We ran PBE in VASP on 12 films that contain cobalt. What came out is the maximum atomic spin moment and mean nearest-neighbour distance you see in the table.

```json
[
  {"crystal": "CoAg(11-20)", "crystal structure": "R-3m", "film": "9.5 Å", "max. spin moment of an atom (μB)": 1.887, "mean nearest-neighbour distance (Å)": 2.526},
  {"crystal": "Co3Ag(111)", "crystal structure": "Cu3Au type", "film": "6.4 Å", "max. spin moment of an atom (μB)": 1.841, "mean nearest-neighbour distance (Å)": 2.469},
  {"crystal": "Fe2Co(010)", "crystal structure": "Fmmm", "film": "10.1 Å", "max. spin moment of an atom (μB)": 2.757, "mean nearest-neighbour distance (Å)": 2.429},
  {"crystal": "AlCoCu(11-20)", "crystal structure": "P3m1", "film": "6.7 Å", "max. spin moment of an atom (μB)": 1.574, "mean nearest-neighbour distance (Å)": 2.428},
  {"crystal": "Fe2CoNi3(100)", "crystal structure": "C2", "film": "4.1 Å", "max. spin moment of an atom (μB)": 2.837, "mean nearest-neighbour distance (Å)": 2.400},
  {"crystal": "VAlCoCu(110)", "crystal structure": "P4mm", "film": "7.8 Å", "max. spin moment of an atom (μB)": 0.063, "mean nearest-neighbour distance (Å)": 2.396},
  {"crystal": "Hf2CoNiSi2(110)", "crystal structure": "–", "film": "8 Å, Ni at the surface", "max. spin moment of an atom (μB)": 0.000, "mean nearest-neighbour distance (Å)": 2.394},
  {"crystal": "Fe4Co(0001)", "crystal structure": "R-3m", "film": "8.2 Å", "max. spin moment of an atom (μB)": 2.845, "mean nearest-neighbour distance (Å)": 2.374},
  {"crystal": "MnFe2Co2(001)", "crystal structure": "C2/m", "film": "4.5 Å", "max. spin moment of an atom (μB)": 2.772, "mean nearest-neighbour distance (Å)": 2.372},
  {"crystal": "Fe3Co2(0001)", "crystal structure": "R-3m", "film": "8.2 Å", "max. spin moment of an atom (μB)": 2.626, "mean nearest-neighbour distance (Å)": 2.363},
  {"crystal": "CoSi(110)", "crystal structure": "CsCl type", "film": "7.9 Å", "max. spin moment of an atom (μB)": 0.367, "mean nearest-neighbour distance (Å)": 2.347},
  {"crystal": "CoNiSi2(110)", "crystal structure": "Pmm2", "film": "6.6 Å", "max. spin moment of an atom (μB)": 0.063, "mean nearest-neighbour distance (Å)": 2.312}
]
```

The maximum atomic spin moment runs from 0.000 μB for Hf2CoNiSi2(110) up to 2.845 μB for Fe4Co(0001). What about the mean nearest-neighbour distance and the maximum atomic spin moment? In this table I don't see a clear link between them. Split the table. The 3 crystals that contain silicon have a mean maximum atomic spin moment of 0.143 μB. The others have 2.134 μB. Here's a pair worth a look. Mean nearest-neighbour distance: 2.400 Å for Fe2CoNi3(100), 2.394 Å for Hf2CoNiSi2(110). Close. Maximum atomic spin moment: 2.837 μB and 0.000 μB. Not close.